### Results for crystals that contain rhodium: net spin moments per atom

Below are 8 crystals that contain rhodium with their net spin moments per atom. The values come from calculations with PW91, run in SIESTA. The structures were not relaxed with the method used here. They were relaxed with PBEsol first. Unlike the other values, the mean atomic mass follows directly from the formula.

| crystal | structure | net moment per atom (μB) | mean atomic mass (u) |
|---|---|---|---|
| MnRh2Ge | Heusler | 1.166 | 83.3 |
| CoRh | R-3m | 1.092 | 80.9 |
| CoRh | NiAs type | 1.202 | 80.9 |
| CoRh | P-6m2 | 0.982 | 80.9 |
| Co2RhRu | P4/mmm | 0.583 | 80.5 |
| MnRh | CsCl type | 2.043 | 78.9 |
| Fe2CoRh | P4/mmm | 2.157 | 68.4 |
| MnRh2O4 | spinel | 0.000 | 46.4 |

No clear link between net spin moment per atom and mean atomic mass appears in these data. The net spin moment per atom is largest for Fe2CoRh (2.157 μB) and smallest for MnRh2O4 (0.000 μB).